Calculated density and density of states near the Fermi level of crystals of space group P-62m

This table contains 13 crystals of space group P-62m together with their density and density of states near the Fermi level. None of the values were taken from elsewhere, since I calculated all of them with PBE in GPAW 26.7.0.

| crystal | density (g/cm³) | DOS within 0.2 eV of the Fermi level (states/eV per atom) |
|---|---|---|
| Al3CuTe2S3 | 3.22 | 0.22 |
| ScFeGe | 5.99 | 1.01 |
| MnNiP | 6.98 | 0.63 |
| MnCoP | 7.05 | 0.53 |
| Ni2P | 7.32 | 0.64 |
| TiRuC | 8.02 | 0.63 |
| ZrNiSn | 8.24 | 0.55 |
| ZrRuC | 8.92 | 0.50 |
| HfAlNi | 9.27 | 0.43 |
| NbRuC | 9.64 | 0.58 |
| ScHf5 | 11.43 | 0.69 |
| TaC | 13.09 | 0.63 |
| Pt6Si2Ge | 15.71 | 0.22 |

Comparing the density with the density of states near the Fermi level, I did not see a consistent pattern in these crystals. The density ranges from 3.22 g/cm³ for Al3CuTe2S3 to 15.71 g/cm³ for Pt6Si2Ge.